Here we look at 9 crystals that contain fluorine. Their density, mean nearest-neighbour distance and formation energy were calculated with PET-MAD-S 1.6 in UPET and are given in the table. The mean atomic mass in the table is not a result of the calculations. It follows directly from the formula.

```json
[
  {"crystal": "Li4NF (I4_1/a)", "density (g/cm³)": 1.7, "mean nearest-neighbour distance (Å)": 1.926, "mean atomic mass (u)": 10.13, "formation energy (eV/atom)": -1.3505},
  {"crystal": "Na3YF6 (P2_1/c)", "density (g/cm³)": 3.2, "mean nearest-neighbour distance (Å)": 2.190, "mean atomic mass (u)": 27.19, "formation energy (eV/atom)": -3.5540},
  {"crystal": "LaVN2F2 (Imma)", "density (g/cm³)": 4.4, "mean nearest-neighbour distance (Å)": 1.885, "mean atomic mass (u)": 42.64, "formation energy (eV/atom)": -2.3602},
  {"crystal": "BaZnF4 (Cmc2_1)", "density (g/cm³)": 5.2, "mean nearest-neighbour distance (Å)": 2.105, "mean atomic mass (u)": 46.45, "formation energy (eV/atom)": -3.4459},
  {"crystal": "NaAg3F4 (Pm-3m)", "density (g/cm³)": 6.0, "mean nearest-neighbour distance (Å)": 2.443, "mean atomic mass (u)": 52.82, "formation energy (eV/atom)": -1.5842},
  {"crystal": "BaCdCl2F2 (R-3m)", "density (g/cm³)": 4.4, "mean nearest-neighbour distance (Å)": 2.660, "mean atomic mass (u)": 59.77, "formation energy (eV/atom)": -2.3668},
  {"crystal": "Ga2In2As3F3 (R3)", "density (g/cm³)": 4.9, "mean nearest-neighbour distance (Å)": 2.286, "mean atomic mass (u)": 65.08, "formation energy (eV/atom)": -0.9749},
  {"crystal": "Sb4As2PNF2 (Cm)", "density (g/cm³)": 5.2, "mean nearest-neighbour distance (Å)": 2.197, "mean atomic mass (u)": 71.99, "formation energy (eV/atom)": -0.4052},
  {"crystal": "LaBiTe2F2 (P3m1)", "density (g/cm³)": 6.4, "mean nearest-neighbour distance (Å)": 2.726, "mean atomic mass (u)": 106.85, "formation energy (eV/atom)": -2.0235}
]
```

LaBiTe2F2 has the highest density here, 6.4 g/cm³, while Li4NF has the lowest density, 1.7 g/cm³. Crystals with a higher mean atomic mass mostly have a higher density as well. BaCdCl2F2 and BaZnF4 go against this. Although BaCdCl2F2 has the higher mean atomic mass of the two, 59.77 u against 46.45 u, its density is lower, 4.4 g/cm³ against 5.2 g/cm³. The atoms of BaCdCl2F2 are heavier on average, yet each takes up 22.59 Å³, compared with 14.75 Å³ for BaZnF4. Density is the mean atomic mass divided by the volume per atom, and here the difference in volume is large enough to make BaCdCl2F2 the less dense crystal. The mean density is 3.8 g/cm³ for the 3 crystals that contain nitrogen and 5.0 g/cm³ for those that do not. Not every crystal in this set is necessarily one that can be made. Calculations like these do not settle that question, and some of the entries exist only on paper.